**Single layers: computed work function, electron affinity and ionisation energy**

The table lists 6 single layers. For each, it gives the work function, electron affinity and ionisation energy. The values were calculated with PBE+D3(BJ) in VASP.

| crystal | work function (eV) | electron affinity (eV) | ionisation energy (eV) |
|---|---|---|---|
| WMoTe4 | 4.39 | 3.58 | 4.74 |
| WTeS | 4.40 | 3.42 | 4.77 |
| WSe2 | 4.90 | 3.42 | 5.06 |
| GeSe2 | 5.53 | 5.80 | 5.86 |
| MnS2 | 5.66 | 5.08 | 5.80 |
| TiS2 | 5.71 | 6.00 | 6.75 |

The work function was largest for TiS2 (5.71 eV) and smallest for WMoTe4 (4.39 eV). A higher ionisation energy generally went with a larger work function. This was a tendency, not a strict rule. An exception appeared with GeSe2. Its ionisation energy of 5.86 eV exceeded the 5.80 eV of MnS2. Its work function of 5.53 eV was nonetheless smaller than that of MnS2, which was 5.66 eV. The 3 crystals that contain tungsten had a mean work function of 4.56 eV. The others averaged 5.63 eV.